# Computed distance to the site's neighbours and change in volume per atom for a set of point defects in crystals that contain platinum

We calculated the distance to the site's neighbours and change in volume per atom of 13 point defects in crystals that contain platinum with SevenNet-0, using SevenNet, and the results are collected in the following table.

| crystal | crystal structure | defect | mean distance to neighbours (Å) | change in volume (%) |
|---|---|---|---|---|
| Zn2Pt | antifluorite | Ni-doped, cell of 24 atoms | 2.496 | -2.0 |
| Al4Ni3Pt | P4/mmm | Cu-doped, cell of 32 atoms | 2.563 | 1.8 |
| NiCu9Pt2 | P4/mmm | 11.1% Au | 2.657 | 4.7 |
| Pt5Rh | P4/mmm | Cu-doped, cell of 54 atoms | 2.763 | -0.4 |
| HfPtSi | Pnma | 25% Ag | 2.886 | 1.4 |
| PtRhO4 | Cmmm | Bi-doped, cell of 24 atoms | 2.167 | 4.3 |
| Pt2SiGe | Pmma | Sn-doped, cell of 32 atoms | 2.697 | 1.9 |
| Cs2PtBr6 | Fm-3m | In-doped, cell of 36 atoms | 2.725 | 1.3 |
| BaPtSi3 | I4mm | Ir-doped, cell of 25 atoms | 2.450 | -0.2 |
| TiPtSi | Pnma | 25% As | 2.671 | 2.1 |
| Ga3Pt2 | P-3m1 | 3.7% Cd | 2.783 | 0.9 |
| NiPt3 | Cu3Au type | Mn-doped, cell of 32 atoms | 2.778 | 0.9 |
| PdPtSi2 | Pmc2_1 | 25% Zn | 2.731 | 0.6 |

In the present data, the change in volume per atom gives no reliable indication of the distance to the site's neighbours. Among the crystals considered, NiCu9Pt2 with 11.1% Au has the largest change in volume per atom (4.7 %) and Ni-doped Zn2Pt the smallest (-2.0 %).